**Calculated density, band gap and volume per atom for a set of crystals of 5 elements**

The table lists the density, band gap and volume per atom of 17 crystals of 5 elements, calculated at the PBE level with GPAW. The mean atomic mass is fixed by the chemical formula and therefore does not depend on the calculations.

| crystal | structure | density (g/cm³) | band gap (eV) | mean atomic mass (u) | volume per atom (Å³) |
|---|---|---|---|---|---|
| Al3In3Sb2AsP3 | P31m | 4.326 | 0.00 | 69.73 | 26.8 |
| Sr2Bi2BrClO4 | Amm2 | 5.959 | 3.26 | 77.25 | 21.5 |
| Cs2CdFeSi6N6 | Fm-3m | 2.520 | 1.71 | 42.91 | 28.3 |
| TiNiWMoGe8 | Pm | 8.226 | 0.00 | 80.62 | 16.3 |
| ZrSi4Ge4SnC2 | Pmm2 | 4.538 | 0.00 | 53.07 | 19.4 |
| Cs2LaYZn2Te6 | C2/m | 4.951 | 1.52 | 115.83 | 38.8 |
| K2Na2SiGeAs4 | C2 | 3.053 | 0.71 | 52.46 | 28.5 |
| BaSrMgWO6 | F-43m | 6.625 | 2.85 | 52.91 | 13.3 |
| ScZnCdCuS4 | I-4 | 3.899 | 1.56 | 51.82 | 22.1 |
| NbVW2Si4Ge4 | Pmmm | 8.637 | 0.00 | 76.20 | 14.6 |
| TaCuAg2Te2S2 | Cmm2 | 5.695 | 1.42 | 97.44 | 28.4 |
| BaTiSnPbO6 | F-43m | 7.467 | 2.77 | 60.71 | 13.5 |
| Ba2SrHfTi2O9 | P3m1 | 6.421 | 2.20 | 52.03 | 13.5 |
| Ca2Mg2CdCuS6 | P31m | 3.115 | 0.00 | 41.42 | 22.1 |
| HfCo2RhIr3As4 | Amm2 | 12.761 | 0.00 | 115.96 | 15.1 |
| In2CuAgSe2S2 | P-4 | 5.131 | 0.00 | 77.89 | 25.2 |
| TiSi2GeSn2C2 | P3m1 | 4.821 | 0.00 | 54.76 | 18.9 |

The density generally runs counter to the volume per atom, being lower in crystals whose volume per atom is larger. This tendency is not without exceptions. Although Cs2LaYZn2Te6 has the larger volume per atom (38.8 Å³ against 22.1 Å³ for Ca2Mg2CdCuS6), its density of 4.951 g/cm³ is higher than that of Ca2Mg2CdCuS6, 3.115 g/cm³. For Cs2LaYZn2Te6 the mean atomic mass is 115.83 u, whereas for Ca2Mg2CdCuS6 it is 41.42 u. This difference outweighs the larger volume per atom of Cs2LaYZn2Te6, which is consequently the denser crystal. The volume per atom ranges from 13.3 Å³ for BaSrMgWO6 to 38.8 Å³ for Cs2LaYZn2Te6. The mean volume per atom is 13.4 Å³ for the 3 crystals that contain barium and 23.3 Å³ for all others.